The mean nearest-neighbour distance and ionisation energy of 8 films that contain phosphorus were obtained from r2SCAN+rVV10 calculations performed with the unnamed plane-wave code and are collected in the table.

```
crystal           crystal structure    film  mean nearest-neighbour distance (Å)  ionisation energy (eV)
CoP2(010)                    P2_1/c   5.5 Å                                2.160                    5.41
HgP4(010)                    P2_1/c  10.4 Å                                2.258                    5.11
Al3GaP2N2(11-20)               P3m1   5.2 Å                                2.024                    5.62
GaP(110)                zinc blende  11.7 Å                                2.333                    5.57
AlGa3PN3(010)                    Cm   8.3 Å                                1.940                    5.27
LaZnPO(100)                  P4/nmm   6.0 Å                                2.316                    3.89
AlP(10-10)                 wurtzite  13.4 Å                                2.329                    5.92
Al2PN(11-20)                   P3m1   7.0 Å                                1.956                    5.49
```

- Among the crystals listed, the ionisation energy is highest for AlP(10-10), at 5.92 eV, and lowest for LaZnPO(100), at 3.89 eV.
- From the values obtained, no clear connection between the ionisation energy and the mean nearest-neighbour distance is found.
- When the crystals are divided according to whether they contain aluminium, mean ionisation energies of 5.58 eV (for the 4 that do) and 5.00 eV (for the others) are found.